### Density, elastic constant C12 and elastic constant C44 in crystals of space group P-3m1 that contain oxygen

This entry lists 20 crystals of space group P-3m1 that contain oxygen together with their density, elastic constant C12 and elastic constant C44, which I obtained from PET-OMat-S calculations in UPET.

| crystal | density (g/cm³) | C12 (GPa) | C44 (GPa) |
|---|---|---|---|
| MoSe2O9 | 4.38 | 31 | 161.0 |
| Zr4In2BO | 6.82 | 56 | 51.3 |
| Hf4In2BO | 11.04 | 65 | 60.0 |
| Ba3Mn4PbO12 | 6.48 | 71 | 51.6 |
| BaZrP2O8 | 3.70 | 74 | 37.3 |
| Mg4CdCoO6 | 4.88 | 85 | 65.4 |
| Ba2LaAl3O9 | 5.93 | 106 | 61.3 |
| Mn2NiO3 | 5.56 | 109 | 69.7 |
| LaScAl2O6 | 4.58 | 115 | 114.5 |
| Li4ZnFeO4 | 3.92 | 117 | 39.8 |
| ScAl2BiO6 | 5.68 | 123 | 116.6 |
| YScMn2O6 | 4.62 | 125 | 92.4 |
| LuScAl2O6 | 5.58 | 128 | 133.1 |
| LuScMn2O6 | 5.93 | 137 | 96.3 |
| Y2O3 | 5.46 | 139 | 73.1 |
| ScAl2FeO6 | 4.03 | 144 | 126.3 |
| ScTiAl2O6 | 3.89 | 145 | 122.6 |
| Ti2CdSiO6 | 4.70 | 146 | 66.0 |
| Lu2O3 | 10.44 | 156 | 84.7 |
| LaScO3 | 5.50 | 181 | 51.6 |

In this set the density is lowest for BaZrP2O8 (3.70 g/cm³) and highest for Hf4In2BO (11.04 g/cm³). As far as I can tell, the elastic constant C44 and the density vary independently in this table. Averaged over the 3 crystals that contain lutetium, the density is 7.32 g/cm³. For the rest it is 5.36 g/cm³. I cannot tell from these calculations whether every one of these crystals can be made. Some are known only on paper.